### Crystals of space group P2_13 compared by minimum direct gaps

Calculated values only: minimum direct gaps of 9 crystals of space group P2_13, obtained with Quantum ESPRESSO at the PBE level. No calculation lies behind the mean atomic mass. It is fixed by the composition in the formula.

```
crystal  mean atomic mass (u)  minimum direct gap (eV)
PtSnSe                 130.92                    0.710
PtSiS                   85.08                    1.553
HfSO                    75.52                    3.588
RuSi                    64.58                    0.326
ZrSO                    46.43                    3.086
FeSi                    41.97                    0.177
Al2AsP                  39.96                    0.683
GaHO2                   25.68                    2.464
SiO2                    20.03                    5.628
```

The minimum direct gap and the mean atomic mass do not follow each other in any clear way here.